# Band gaps of crystals that contain scandium, a worked exercise

The band gaps of 12 crystals that contain scandium appear in the table that follows. They come from calculations with vdW-DF-cx, carried out in VASP 6.6.1. Before these calculations were made, each structure was relaxed using PBEsol. The mean atomic mass is simply worked out from the formula, and so stands apart from the calculated values.

```json
[
  {"crystal": "Sc2GeTe3Se", "structure": "Imm2", "band gap (eV)": 0.2, "mean atomic mass (u)": 89.19},
  {"crystal": "ScNbMo2", "structure": "P2/m", "band gap (eV)": 0.0, "mean atomic mass (u)": 82.44},
  {"crystal": "ScBiO3", "structure": "P6_3/mmc", "band gap (eV)": 1.8, "mean atomic mass (u)": 60.39},
  {"crystal": "Sc2V2CoCu", "structure": "P4/mmm", "band gap (eV)": 0.0, "mean atomic mass (u)": 52.38},
  {"crystal": "Sc2V2NiCu", "structure": "P4/mmm", "band gap (eV)": 0.0, "mean atomic mass (u)": 52.34},
  {"crystal": "ScTaO4", "structure": "P2/c", "band gap (eV)": 4.1, "mean atomic mass (u)": 48.32},
  {"crystal": "ScInN2", "structure": "P4/mmm", "band gap (eV)": 0.6, "mean atomic mass (u)": 46.95},
  {"crystal": "ScInO3", "structure": "P6_3/mmc", "band gap (eV)": 2.1, "mean atomic mass (u)": 41.55},
  {"crystal": "Sc4InN5", "structure": "R-3m", "band gap (eV)": 0.4, "mean atomic mass (u)": 36.47},
  {"crystal": "YScO3", "structure": "P6_3/mmc", "band gap (eV)": 3.3, "mean atomic mass (u)": 36.37},
  {"crystal": "ScGaO3", "structure": "P6_3/mmc", "band gap (eV)": 2.9, "mean atomic mass (u)": 32.54},
  {"crystal": "Sc2O3", "structure": "R-3c", "band gap (eV)": 4.2, "mean atomic mass (u)": 27.58}
]
```

Crystals with a higher mean atomic mass tend, on the whole, to have a smaller band gap. Compare ScTaO4 with Sc4InN5. The mean atomic mass of ScTaO4 is higher (48.32 u against 36.47 u), while its band gap is larger (4.1 eV against 0.4 eV). A further case runs against the trend. For Sc2GeTe3Se the mean atomic mass is 89.19 u and for Sc2V2CoCu it is 52.38 u, so Sc2GeTe3Se has the higher mean atomic mass. Even so, the band gap of Sc2GeTe3Se, 0.2 eV, is larger than the 0.0 eV of Sc2V2CoCu. Sc4InN5 and YScO3 have almost the same mean atomic mass, 36.47 u and 36.37 u, but clearly different band gaps: 0.4 eV and 3.3 eV. Averaged over the 6 crystals that contain oxygen, the band gap comes to 3.1 eV, compared with 0.2 eV for the rest.